### Volume per atom and minimum direct gap for crystals that contain silicon

Below you will find 11 crystals that contain silicon. Their volume per atom and minimum direct gap were computed with r2SCAN in VASP 6.6.1. Unlike the other columns, the mean atomic mass is taken from the formula and not from the calculations.

| crystal | structure | volume per atom (Å³) | minimum direct gap (eV) | mean atomic mass (u) |
|---|---|---|---|---|
| Mg2SiO4 | Pnma | 10.3 | 5.7 | 20.1 |
| LuTaSiGeO8 | I-4m2 | 11.3 | 4.0 | 48.7 |
| ZnCdSi4O10 | Amm2 | 10.0 | 4.0 | 28.1 |
| CdSiO3 | R-3 | 10.4 | 3.2 | 37.7 |
| SiGe2SnO8 | Pmmm | 9.6 | 2.4 | 35.0 |
| ZrTi2SiO8 | Cmmm | 10.3 | 2.2 | 28.6 |
| Cd2SiO4 | I-42d | 13.8 | 2.1 | 45.3 |
| Ti3SiO8 | C2/m | 9.8 | 1.9 | 25.0 |
| ZnSiP2 | I-42d | 18.9 | 1.6 | 38.9 |
| CdSiP2 | P-4m2 | 21.2 | 0.8 | 50.6 |
| Si2Ge2Sn | Cm | 23.8 | 0.8 | 64.0 |

Crystals with a larger volume per atom tend to have a higher mean atomic mass as well, though not in every case. Compare Mg2SiO4 with SiGe2SnO8: Mg2SiO4 has a larger volume per atom (10.3 Å³ versus 9.6 Å³), and still its mean atomic mass of 20.1 u is lower than the 35.0 u of SiGe2SnO8.

Mg2SiO4 and CdSiO3 almost match in volume per atom, at 10.3 Å³ and 10.4 Å³, but differ clearly in mean atomic mass, at 20.1 u and 37.7 u. Crystals that contain oxygen (8 of them) have a mean volume per atom of 10.7 Å³, whereas the other crystals average 21.3 Å³. The volume per atom ranges from 9.6 Å³ for SiGe2SnO8 up to 23.8 Å³ for Si2Ge2Sn.